## Calculated density and volume per atom of crystals of space group Cm that contain sulfur

Listed are 8 crystals of space group Cm that contain sulfur with their density and volume per atom, as calculated by PBE in VASP. Mean atomic masses were determined from the formulae and are not outputs of the calculations.

| crystal | density (g/cm³) | mean atomic mass (u) | volume per atom (Å³) |
|---|---|---|---|
| Zn9BeCd2S12 | 4.058 | 50.29 | 20.58 |
| Mg5ZnS6 | 2.323 | 31.61 | 22.59 |
| W4HS8 | 6.266 | 76.37 | 20.24 |
| Sn4SeS3 | 5.096 | 81.25 | 26.48 |
| Sn3PbS4 | 5.506 | 86.45 | 26.07 |
| Cd4Se3S | 5.156 | 89.83 | 28.93 |
| Zn3Se2S | 4.756 | 64.36 | 22.47 |
| Be4S | 2.027 | 13.62 | 11.16 |

The largest volume per atom in the table is found for Cd4Se3S (28.93 Å³), the smallest for Be4S (11.16 Å³). A general tendency is seen: as the volume per atom becomes larger, the mean atomic mass mostly becomes higher too. One departure from this is found for Mg5ZnS6 compared with W4HS8. The volume per atom is larger for Mg5ZnS6 (22.59 Å³ against 20.24 Å³), but the mean atomic mass is lower (31.61 u against 76.37 u).